# Computed density, volume per atom and minimum direct gap of crystals of three elements

Calculated density, volume per atom and minimum direct gap for 11 crystals of three elements are given in the table. The calculations used vdW-DF3-opt1 as implemented in Quantum ESPRESSO. Note that the mean atomic mass column comes from the chemical formula, not from the calculations.

\begin{tabular}{lrrrrr}
\hline
crystal & structure & density (g/cm³) & mean atomic mass (u) & volume per atom (Å³) & minimum direct gap (eV) \\
\hline
Al3GaOs2 & C2 & 10.483 & 88.5 & 14.0 & 0.9 \\
SrSnO3 & R-3c & 6.336 & 50.9 & 13.3 & 2.0 \\
Ge2TeSe & Pmn2\_1 & 5.807 & 88.0 & 25.2 & 0.4 \\
AgGaS2 & P3m1 & 5.385 & 60.4 & 18.6 & 1.0 \\
AgGaS2 & R3m & 5.327 & 60.4 & 18.8 & 0.7 \\
Zr2PtS6 & P-31m & 4.925 & 63.3 & 21.4 & 1.2 \\
Cs2PtCl6 & Fm-3m & 4.429 & 74.8 & 28.1 & 1.7 \\
Mg2SbN3 & Cmc2\_1 & 4.317 & 35.4 & 13.6 & 1.4 \\
GaAlP2 & I-42d & 3.228 & 39.7 & 20.4 & 1.6 \\
CaMg3Se4 & Cm & 3.176 & 53.6 & 28.0 & 2.5 \\
H9C14I & Pnma & 1.970 & 12.7 & 10.7 & 2.4 \\
\hline
\end{tabular}

- At the upper end of the density values is Al3GaOs2 with 10.483 g/cm³. At the lower end is H9C14I with 1.970 g/cm³.
- As a rule, though not without exceptions, a higher density goes together with a higher mean atomic mass in this table.
- Compare SrSnO3 with Cs2PtCl6. The density is 6.336 g/cm³ for SrSnO3 and 4.429 g/cm³ for Cs2PtCl6, so it is higher for SrSnO3, yet the mean atomic mass of SrSnO3, 50.9 u, is lower than the 74.8 u of Cs2PtCl6.
- The lower density of Cs2PtCl6 follows entirely from the space its atoms occupy. Its volume per atom is 28.1 Å³, against 13.3 Å³ for SrSnO3, and this more than compensates for the higher mean atomic mass, density being mean atomic mass divided by volume per atom.